### Calculated density, band gap and mean nearest-neighbour distance of crystals of space group Cmcm that contain nitrogen

This table shows the density, band gap and mean nearest-neighbour distance of 12 crystals of space group Cmcm that contain nitrogen. None of the values is measured: all were calculated in the unnamed code with r2SCAN.

```
crystal    density (g/cm³)  band gap (eV)  mean nearest-neighbour distance (Å)
AgC2N3               3.358           3.31                                 1.33
Sc3AlGaN5            4.769           0.76                                 2.12
BaCaZnN2             4.619           1.07                                 2.10
Hf3CN2              13.393           0.00                                 2.26
Ca2InN               3.950           0.00                                 2.51
V3GeN                6.782           0.00                                 2.10
HfTi2AlN             7.098           0.00                                 2.26
Zr3N2O3              5.064           3.25                                 2.11
Zr2HfAlN             7.752           0.00                                 2.38
TiNb2N3              7.419           0.00                                 2.17
Ti3N2O3              3.990           1.86                                 1.96
YIn2N3               6.423           0.86                                 2.19
```

Of all the crystals listed, Hf3CN2 has the highest density, at 13.393 g/cm³. The lowest density belongs to AgC2N3, at 3.358 g/cm³. If we compare the density with the band gap, we see a general tendency for a higher density to come with a smaller band gap. The tendency is not without exceptions. Compare YIn2N3 with Ca2InN: the density of YIn2N3, 6.423 g/cm³, is higher than the 3.950 g/cm³ of Ca2InN, and yet the band gap of YIn2N3, 0.86 eV, is larger than that of Ca2InN, 0.00 eV.